The table lists the density of states near the Fermi level and Fermi velocity of 9 crystals of two elements, calculated with PW91 in FLEUR. The crystal structures were relaxed beforehand with PBE.

```
crystal            DOS within 0.2 eV of the Fermi level (states/eV per atom)  mean Fermi velocity (×10⁵ m/s)
HfNb (CsCl type)                                                        1.97                             4.2
HfNb (Cmmm)                                                             1.66                             4.1
Ni3Pd (Cmmm)                                                            1.65                             2.4
CoRu2 (CdI2 type)                                                       1.47                             3.7
CdSb (NiAs type)                                                        0.50                             9.5
WSi2 (P6/mmm)                                                           0.43                             7.9
InPd (CsCl type)                                                        0.39                             9.4
NbC (rock salt)                                                         0.37                             8.0
AlAg (R-3m)                                                             0.34                            10.2
```

In most cases, the density of states near the Fermi level is lower where the Fermi velocity is higher. HfNb (CsCl type) departs from this trend: its Fermi velocity of 4.2 ×10⁵ m/s exceeds the 2.4 ×10⁵ m/s of Ni3Pd, yet its density of states near the Fermi level of 1.97 states/eV per atom is higher than the 1.65 states/eV per atom of Ni3Pd. Among these crystals, the Fermi velocity of AlAg is highest, at 10.2 ×10⁵ m/s. That of Ni3Pd is lowest, at 2.4 ×10⁵ m/s.